Computed density of states near the Fermi level, lattice parameter a, formation energy and basal-plane product of resistivity and mean free path of crystals of space group P4/nmm

The table lists density of states near the Fermi level, lattice parameter a, formation energy and basal-plane product of resistivity and mean free path for 13 crystals of space group P4/nmm, calculated at the PBE level with VASP 6.6.1.

```
crystal  DOS within 0.2 eV of the Fermi level (states/eV per atom)  a (Å)  formation energy (eV/atom)  basal-plane product of resistivity and mean free path (×10⁻¹⁶ Ω m²)
TaNb                                                         1.479  3.313                      -0.001                                                                4.634
PdIrGe                                                       0.699  3.901                      -0.240                                                               10.060
TiPdGe                                                       0.839  3.806                      -0.430                                                                5.836
HfCd                                                         0.565  3.070                      -0.083                                                               14.165
CoAg                                                         0.772  2.804                       0.220                                                                7.010
ZrCd                                                         0.730  3.116                      -0.120                                                               11.587
PdMoGe                                                       0.666  3.798                      -0.099                                                                7.894
TaPd                                                         0.551  3.313                      -0.359                                                                9.973
CoCu                                                         0.840  2.551                       0.090                                                                6.217
TiCu                                                         0.625  3.123                      -0.138                                                                9.899
AgMo                                                         0.860  3.266                       0.417                                                                9.348
TiCd                                                         0.622  2.908                      -0.061                                                               13.313
NiPt                                                         1.450  2.726                      -0.036                                                                5.644
```

HfCd has the largest basal-plane product of resistivity and mean free path in the table (14.165 ×10⁻¹⁶ Ω m²), and TaNb has the smallest basal-plane product of resistivity and mean free path (4.634 ×10⁻¹⁶ Ω m²). Crystals with a higher density of states near the Fermi level mostly have a smaller basal-plane product of resistivity and mean free path, though not without exception. ZrCd and TiCu go against this tendency: ZrCd has the higher density of states near the Fermi level (0.730 states/eV per atom against 0.625 states/eV per atom), yet its basal-plane product of resistivity and mean free path is larger (11.587 ×10⁻¹⁶ Ω m² against 9.899 ×10⁻¹⁶ Ω m²). The series TiCd 13.313 ×10⁻¹⁶ Ω m², ZrCd 11.587 ×10⁻¹⁶ Ω m², HfCd 14.165 ×10⁻¹⁶ Ω m² replaces one element by the next in its group, but the basal-plane product of resistivity and mean free path shows no steady direction. The 3 crystals that contain cadmium have a mean basal-plane product of resistivity and mean free path of 13.022 ×10⁻¹⁶ Ω m², the others one of 7.652 ×10⁻¹⁶ Ω m².